For 14 crystals that contain oxygen, the table reports the formation energy and minimum direct gap. These are calculated values: CP2K 2026.2 was used with PBE throughout.

| crystal | structure | formation energy (eV/atom) | minimum direct gap (eV) |
|---|---|---|---|
| GaBi3O6 | R3 | -1.101 | 2.4 |
| LiSn2BiO6 | P4/mmm | -1.257 | 2.4 |
| AlBi3O6 | R3 | -1.495 | 2.5 |
| CsYSn2O6 | I-42m | -1.734 | 0.5 |
| TiCd2SiO6 | P4/mmm | -1.944 | 0.3 |
| ScBiO3 | Cm | -2.226 | 2.4 |
| BaSrZrPbO6 | F-43m | -2.457 | 2.0 |
| Na3Ta2NbO9 | P-3m1 | -2.638 | 2.2 |
| BaCaYPO6 | F-43m | -2.742 | 4.3 |
| MgSc2O4 | I4/mmm | -2.777 | 3.2 |
| BaMgTi2O6 | Pmm2 | -2.918 | 3.0 |
| CaZrO3 | P4mm | -3.181 | 4.0 |
| LaLuSc2O6 | R32 | -3.425 | 3.8 |
| Zr2HfO6 | P-3m1 | -3.425 | 3.8 |

There is a tendency, with some exceptions, for the minimum direct gap to be smaller in crystals where the formation energy is higher. Compare GaBi3O6 with TiCd2SiO6. Although GaBi3O6 has the higher formation energy (-1.101 eV/atom, against -1.944 eV/atom for TiCd2SiO6), its minimum direct gap of 2.4 eV is larger than the 0.3 eV of TiCd2SiO6.